# Point defects in crystals that contain sulfur and their maximum shift of a host atom and outward shift of the neighbours

The table below lists maximum shift of a host atom and outward shift of the neighbours for 11 point defects in crystals that contain sulfur. All values were calculated with rVV10 in the unnamed code.

| crystal | crystal structure | defect | max. shift of a host atom (Å) | mean outward shift of neighbours (Å) |
|---|---|---|---|---|
| Ga8Se5S3 | P3m1 | Se-on-S antisite (site 1 of 3), cell of 48 atoms | 0.059 | 0.06 |
| Ge4TeSe2S | Pm | S-on-Se antisite (site 1 of 2), cell of 32 atoms | 0.098 | -0.09 |
| Pt5Se8S2 | Cm | S vacancy (site 2 of 2), cell of 29 atoms | 0.118 | 0.01 |
| Ge4TeSeS2 | Pm | Ge-on-Se antisite, cell of 32 atoms | 0.153 | 0.05 |
| WTeS | P-6m2 | W-on-Te antisite (site 2 of 2), cell of 36 atoms | 0.164 | -0.16 |
| SnPS3 | Pc | P-on-S antisite (site 1 of 6), cell of 40 atoms | 0.212 | 0.01 |
| Ge3SnSe2S2 | Pm | Ge-on-Se antisite (site 1 of 3), cell of 32 atoms | 0.231 | 0.01 |
| GeSb2Te2S2 | R3m | S vacancy (6-fold site), cell of 27 atoms | 0.291 | -0.07 |
| WSnTeSeS2 | P3m1 | Te-on-Sn antisite, cell of 24 atoms | 0.350 | 0.11 |
| Zr4Te3Se3S2 | P3m1 | Se vacancy (site 3 of 3), cell of 47 atoms | 0.746 | 0.29 |
| Zr3TiSe3S5 | P3m1 | Zr vacancy (site 2 of 3), cell of 35 atoms | 1.431 | 0.00 |

The outward shift of the neighbours of the Se vacancy in Zr4Te3Se3S2 is the largest here, 0.29 Å. The outward shift of the neighbours of the W-on-Te antisite in WTeS is the smallest, -0.16 Å. In this set, the maximum shift of a host atom doesn't follow the outward shift of the neighbours in any clear direction. Averaged over the 8 crystals that contain selenium, the outward shift of the neighbours is 0.06 Å. For the rest it is -0.07 Å.